### Minimum direct gap and elastic constant C13 of crystals that contain silver

The table lists the minimum direct gap and elastic constant C13 of 6 crystals that contain silver. All values were calculated with PBEsol in CP2K 2026.2.

```
crystal	structure	minimum direct gap (eV)	C13 (GPa)
AlCd2AgSe4	I-42m	0.59	48.53
CdCuAgSiS4	I-4	0.75	64.92
SrAg2S2	I4_1/amd	1.93	31.12
YAgS2	R-3m	1.99	57.18
AgPN2	I-42d	2.61	163.69
ScAgO2	R-3m	2.75	87.47
```

Of all entries, AgPN2 has the highest elastic constant C13 (163.69 GPa). SrAg2S2 has the lowest (31.12 GPa). Where the minimum direct gap is larger, the elastic constant C13 is usually higher too. An exception is SrAg2S2. Its minimum direct gap is larger than that of AlCd2AgSe4 (1.93 eV against 0.59 eV), but its elastic constant C13 is lower: 31.12 GPa against 48.53 GPa. Averaged over the 3 crystals that contain sulfur, the elastic constant C13 is 51.07 GPa. The other crystals average 99.90 GPa.